# Minimum direct gaps across crystals of two elements

For this table we took 6 crystals of two elements and ran GLLB-SC calculations in GPAW to get their minimum direct gaps. The geometries came from an earlier relaxation with PBE+D3(BJ). The mean atomic mass column came from the formulas, not from the calculations.

```
crystal           mean atomic mass (u)  minimum direct gap (eV)
TeSe11 (C2)                         83                    0.762
WS3 (P-42_1m)                       70                    1.794
SiSe2 (Ibam)                        62                    3.231
SbBr3 (C2/m)                        90                    3.534
BiI3 (P-31m)                       147                    3.563
BaI2 (CdI2 type)                   130                    6.514
```

Of all the crystals, BaI2 had the largest minimum direct gap, 6.514 eV, and TeSe11 had the smallest minimum direct gap, 0.762 eV. Crystals whose minimum direct gap was larger usually had a mean atomic mass that was higher as well, with some exceptions. SiSe2 and TeSe11 were among the cases that broke the trend. With 3.231 eV, SiSe2 had a minimum direct gap that was larger than the 0.762 eV of TeSe11, and still its mean atomic mass of 62 u was lower than the 83 u of TeSe11. The minimum direct gap alone did not settle the mean atomic mass. SbBr3 at 3.534 eV and BiI3 at 3.563 eV were close in minimum direct gap, yet their mean atomic masses were 90 u and 147 u.